Calculated substitution energy and density of states near the Fermi level for lithium-doped crystals

Let's start with the table. It holds the substitution energy and density of states near the Fermi level of 9 lithium-doped crystals, all computed with PBEsol in VASP.

\begin{tabular}{lrrrr}
\hline
crystal & crystal structure & defect & substitution energy (eV) & DOS within 0.4 eV of the Fermi level (states/eV per atom) \\
\hline
Ta3Nb & Fm-3m & Li-doped, cell of 32 atoms & 1.49 & 1.2 \\
Ti4Cu2O & F-43m & Li-doped, cell of 28 atoms & 0.81 & 1.0 \\
Sc & hcp & Li-doped, cell of 36 atoms & 0.70 & 1.7 \\
MgScB4 & Pmmm & Li-doped, cell of 24 atoms & 0.38 & 0.2 \\
Pd6Si2Ge & P-62m & Li-doped, cell of 27 atoms & -0.20 & 0.2 \\
ZnNi2O4 & I4\_1/a & Li-doped, cell of 28 atoms & -0.87 & 0.5 \\
GeSb2Te4 & R-3m & Li-doped, cell of 28 atoms & -1.05 & 0.4 \\
Pd2Pt3 & C2/m & Li-doped, cell of 30 atoms & -1.24 & 1.4 \\
CoO & R-3m & Li-doped, cell of 28 atoms & -3.08 & 0.9 \\
\hline
\end{tabular}

If you look for a relation between the density of states near the Fermi level and the substitution energy here, you won't find a clear one.

These defect energies are for neutral defects, with atoms exchanged with the pure elements.